## Computed mean nearest-neighbour distance and surface energy across films with (110) faces

The table below lists the mean nearest-neighbour distance and surface energy of 19 films with (110) faces, all calculated with MACE-MPA-0+D3(BJ) in MACE 0.3.16.

| crystal | crystal structure | film | mean nearest-neighbour distance (Å) | surface energy (J/m²) |
|---|---|---|---|---|
| ZnS(110) | zinc blende | 7.7 Å | 2.29 | 0.70 |
| Cs2Pt3Se2S2(110) | Fmm2 | 8.4 Å | 2.62 | 0.96 |
| CdSe(110) | zinc blende | 6.6 Å | 2.62 | 0.46 |
| CaLi4N2(110) | I4_1/amd | 4.0 Å | 1.92 | 1.89 |
| AlP(110) | zinc blende | 9.7 Å | 2.32 | 1.13 |
| HgS(110) | zinc blende | 10.4 Å | 2.53 | 0.36 |
| Mg4ZnO5(110) | I4/mmm | 6.3 Å | 2.10 | 1.19 |
| CuInS2(110) | I-42d | 7.9 Å | 2.31 | 0.67 |
| Y2Sc2InN5(110) | I4mm | 4.7 Å | 2.20 | 1.21 |
| MgSiN2(110) | I-42d | 9.8 Å | 1.80 | 2.75 |
| InAs(110) | zinc blende | 8.7 Å | 2.63 | 0.65 |
| ZnSe(110) | zinc blende | 10.1 Å | 2.42 | 0.56 |
| SrCaPCl(110) | P4/mmm | 9.1 Å | 2.87 | 0.52 |
| Na2LiGaAs2(110) | Cmce | 13.9 Å | 2.67 | 0.79 |
| Sc2Si2O7(110) | C2/m | 10.3 Å | 1.72 | 1.15 |
| GaAs(110) | zinc blende | 6.1 Å | 2.44 | 0.83 |
| InSb(110) | zinc blende | 9.1 Å | 2.82 | 0.57 |
| SiO2(110) | C222_1 | 13.1 Å | 1.59 | 1.84 |
| HfO2(110) | I4_1/amd | 7.1 Å | 1.99 | 1.98 |

As a rule of thumb for this set, the higher the surface energy, the smaller the mean nearest-neighbour distance, with some exceptions. An example that goes the other way: the surface energy of Na2LiGaAs2(110) (0.79 J/m²) is higher than that of ZnSe(110) (0.56 J/m²), and still Na2LiGaAs2(110) has a larger mean nearest-neighbour distance, 2.67 Å compared with 2.42 Å. Cs2Pt3Se2S2(110) and CuInS2(110) form another exception. The surface energy of Cs2Pt3Se2S2(110) is 0.96 J/m² and that of CuInS2(110) is 0.67 J/m², so Cs2Pt3Se2S2(110) has the higher surface energy of the two. Its mean nearest-neighbour distance, however, is larger: 2.62 Å for Cs2Pt3Se2S2(110) against 2.31 Å for CuInS2(110). With a surface energy of 1.13 J/m² for AlP(110) and 1.15 J/m² for Sc2Si2O7(110), the two are almost equal in surface energy. Their mean nearest-neighbour distance values, 2.32 Å and 1.72 Å, are not. Among the crystals in the table, MgSiN2(110) has the highest surface energy at 2.75 J/m², and HgS(110) has the lowest at 0.36 J/m².